# Computed density of states near the Fermi level and defect formation energy across point defects in crystals that contain boron

Below are the density of states near the Fermi level and defect formation energy for 8 point defects in crystals that contain boron, calculated with PBE as implemented in VASP.

```
crystal  crystal structure                                                    defect  DOS within 0.4 eV of the Fermi level (states/eV per atom)  defect formation energy (eV)
FeNiB2              Pmn2_1  B vacancy (next to 2 B, 3 Fe and 4 Ni), cell of 31 atoms                                                       0.53                           0.9
WB2               P6_3/mmc                 B vacancy (site 2 of 3), cell of 47 atoms                                                       0.29                          -0.5
FeB                   Pnma                              Fe vacancy, cell of 31 atoms                                                       0.74                           1.6
ScVB4                 Pmmm                 B vacancy (site 1 of 2), cell of 23 atoms                                                       0.30                           3.3
Zn3BN3              P4/mmm                               B vacancy, cell of 27 atoms                                                       0.28                           4.3
YB6                  Pm-3m                               Y vacancy, cell of 27 atoms                                                       0.06                           2.8
AlBSbAs                R3m                        Al-on-B antisite, cell of 28 atoms                                                       0.19                          -2.3
Co23B6               Fm-3m                          B interstitial, cell of 30 atoms                                                       1.08                           0.8
```

Looking at the defect formation energy, the extremes are the B vacancy in Zn3BN3 at 4.3 eV and the Al-on-B antisite in AlBSbAs at -2.3 eV. Comparing the density of states near the Fermi level with the defect formation energy row by row, no consistent pattern shows up. The defect energies are for neutral defects, with atoms exchanged with the pure elements.